### Results for crystals that contain aluminium: elastic constant C33, longitudinal speed of sound and Poisson's ratio

Below are 14 crystals that contain aluminium with their elastic constant C33, longitudinal speed of sound and Poisson's ratio, each calculated in the unnamed plane-wave code using PBEsol.

```
crystal,C33 (GPa),longitudinal speed of sound (km/s),Poisson's ratio
Al2AsP (R3m),153.2,6.652,0.2724
Cr2Al (I4/mmm),303.9,7.536,0.2792
V2AlN (P6_3/mmc),358.0,8.492,0.2091
Sc2Al4FeGe2 (I4/mmm),200.5,6.372,0.2596
Al2RhMo (P4/mmm),317.7,6.594,0.2811
Zn2AlAgTe4 (I-42m),67.5,3.737,0.3181
Ti2Al3C4 (P6_3/mmc),345.4,10.158,0.2044
ScAlIn2O6 (P-6m2),280.2,7.013,0.3234
AlIn3N4 (R3m),292.9,6.031,0.3208
AlCuTe2 (I-42d),79.7,4.149,0.3072
Al2O3 (R-3c),466.0,10.623,0.2387
Al3Co2 (P-3m1),312.1,7.282,0.2622
Al2Ni3Cu3 (P-4m2),225.3,6.088,0.3059
LaYAl2O6 (P-3m1),269.4,7.099,0.3321
```

As a rule, where the longitudinal speed of sound is higher, the elastic constant C33 is higher too. Exceptions exist, among them Al2AsP and AlIn3N4. The longitudinal speed of sound of Al2AsP is higher (6.652 km/s versus 6.031 km/s), while its elastic constant C33 is lower (153.2 GPa versus 292.9 GPa). At the top in longitudinal speed of sound stands Al2O3 with 10.623 km/s, at the bottom Zn2AlAgTe4 with 3.737 km/s.

The calculations say nothing about whether all these crystals can be made, and some of them are known only on paper.